The table lists the mean nearest-neighbour distance, Young's modulus and Poisson's ratio of 17 crystals that contain copper. All values were calculated with PBEsol in VASP.

```
crystal        structure  mean nearest-neighbour distance (Å)  Young's modulus (GPa)  Poisson's ratio
Al5CuRuW          P4/mmm                                2.616                    250           0.2454
Al3CuPt             P3m1                                2.478                    189           0.2663
ZnNi2Cu          Heusler                                2.437                    171           0.3453
LaAl2Cu3O6          C2/m                                1.896                    150           0.3275
Cu3Ru         Cu3Au type                                2.571                    150           0.3756
GaCu6Sb             Pmm2                                2.569                    126           0.3426
GaIn2Cu3O6          C2/m                                1.901                    120           0.3614
GaInCu2O4           R-3m                                1.899                    118           0.3645
Cu2Sb             P4/nmm                                2.569                    114           0.3265
AlCu2Mo            F-43m                                2.584                    104           0.3922
CuO             wurtzite                                1.897                     57           0.4372
CuAgS               Cmcm                                2.297                     46           0.3526
Ba2CuBrO2           R-3m                                2.324                     40           0.3548
Cu4BrCl3           P-43m                                2.309                     32           0.4128
AlCoCu      half-Heusler                                2.366                     31           0.4625
CaCu2SnSe4         I-42m                                2.492                     27           0.4191
CuAgBr2            P-4m2                                2.484                     19           0.4274
```

The Poisson's ratio ranges from 0.2454 for Al5CuRuW to 0.4625 for AlCoCu. The Young's modulus and the Poisson's ratio tend to move in opposite directions. A higher Young's modulus usually comes with a lower Poisson's ratio. Compare Cu3Ru and Cu2Sb. The Young's modulus of Cu3Ru is higher: 150 GPa against 114 GPa. But its Poisson's ratio is higher: 0.3756 against 0.3265. Likewise, the Young's modulus of GaInCu2O4, 118 GPa, is higher than that of CuAgS, 46 GPa. The Poisson's ratio of GaInCu2O4 is higher, however: 0.3645 compared with 0.3526.